The values in this table are calculated work function and density of states near the Fermi level for 10 films with (110) faces, obtained with r2SCAN as implemented in VASP. All calculations use crystal structures relaxed previously with PBE.

| crystal | crystal structure | film | work function (eV) | DOS within 0.2 eV of the Fermi level (states/eV per atom) |
|---|---|---|---|---|
| TaNb3(110) | Fm-3m | 9.4 Å | 4.687 | 1.300 |
| Ta(110) | bcc | 14.1 Å | 4.832 | 1.242 |
| TiTaRe2(110) | Heusler | 6.7 Å | 4.802 | 1.048 |
| AuPd(110) | P4/nmm | 6.1 Å | 5.184 | 0.977 |
| AlNi(110) | CsCl type | 4.1 Å | 4.871 | 0.663 |
| Fe2NiRu(110) | P4/mmm | 6.3 Å | 4.777 | 0.639 |
| Ni3Sn4(110) | C2/m | 7.7 Å | 4.584 | 0.635 |
| InAu(110) | P4/mmm | 5.3 Å | 4.312 | 0.384 |
| TiCrN2(110) | P4/mmm | 8.4 Å | 3.360 | 0.287 |
| Hf2CN(110) | P4/mmm | 6.9 Å | 2.772 | 0.217 |

Crystals with a higher density of states near the Fermi level mostly have a larger work function as well. Compare TaNb3(110) and AlNi(110): the density of states near the Fermi level is 1.300 states/eV per atom for TaNb3(110) and 0.663 states/eV per atom for AlNi(110), while the work function is 4.687 eV and 4.871 eV. So the crystal with the higher density of states near the Fermi level here has the smaller work function.